# Calculated c-axis Drude plasma energy, density, volume per atom and product of resistivity and mean free path, crystals that contain titanium

7 crystals that contain titanium, each with its c-axis Drude plasma energy, density, volume per atom and product of resistivity and mean free path. The numbers come from my PBEsol calculations in SIESTA.

```
crystal	c-axis Drude plasma energy (eV)	density (g/cm³)	volume per atom (Å³)	resistivity × mean free path (×10⁻¹⁶ Ω m²)
TiAu (P4/nmm)	3.0	12.32	16.5	13.9
TiNi (P4/mmm)	6.2	6.78	13.1	5.1
TiGa (P4/mmm)	4.3	6.41	15.2	9.5
Ti2N (R-3m)	4.8	4.96	12.2	8.8
TiH2 (I4/mmm)	3.3	3.96	7.0	14.9
TiAl (P4/mmm)	4.6	3.91	15.9	8.7
TiAl (WC type)	3.6	3.80	16.3	7.8
```

The c-axis Drude plasma energy ranges from 3.0 eV for TiAu to 6.2 eV for TiNi. The product of resistivity and mean free path and the c-axis Drude plasma energy tend to move in opposite directions here. One exception: Ti2N has a larger product of resistivity and mean free path than TiAl (WC type), 8.8 ×10⁻¹⁶ Ω m² against 7.8 ×10⁻¹⁶ Ω m², but its c-axis Drude plasma energy is higher, 4.8 eV against 3.6 eV.